## A computational survey of volume per atom, formation energy and Fermi velocity in crystals that contain tungsten

Calculated values of the volume per atom, formation energy and Fermi velocity are presented for 11 crystals that contain tungsten. The calculations were carried out with VASP at the PBEsol level.

| crystal | volume per atom (Å³) | formation energy (eV/atom) | mean Fermi velocity (×10⁵ m/s) |
|---|---|---|---|
| VWN2 (P4/mmm) | 9.4 | −0.582 | 4.366 |
| WMoC2 (P-3m1) | 10.3 | −0.048 | 3.608 |
| TiWSi2 (R-3m) | 15.6 | −0.037 | 3.980 |
| NbW2Mo (P4mm) | 16.0 | −0.075 | 7.570 |
| TiWN2 (R-3m) | 9.6 | −1.028 | 6.091 |
| Hf2W (Fmmm) | 19.1 | 0.172 | 3.578 |
| Nb3W (R-3m) | 16.9 | −0.027 | 5.714 |
| PtW (P4/mmm) | 15.1 | −0.204 | 4.742 |
| AgW2 (Fmmm) | 16.0 | 0.413 | 5.175 |
| TiWPC (R3m) | 12.5 | −0.585 | 3.918 |
| WMoC (R3m) | 12.2 | −0.091 | 5.866 |

AgW2 shows the highest formation energy of the set (0.413 eV/atom). At the other end lies TiWN2, with −1.028 eV/atom. On the whole, the data show a positive tendency, with a larger volume per atom mostly found alongside a higher formation energy. One exception is WMoC2 relative to PtW. The formation energy is −0.048 eV/atom for WMoC2 and −0.204 eV/atom for PtW, but the volume per atom of WMoC2, 10.3 Å³, is smaller than the 15.1 Å³ of PtW.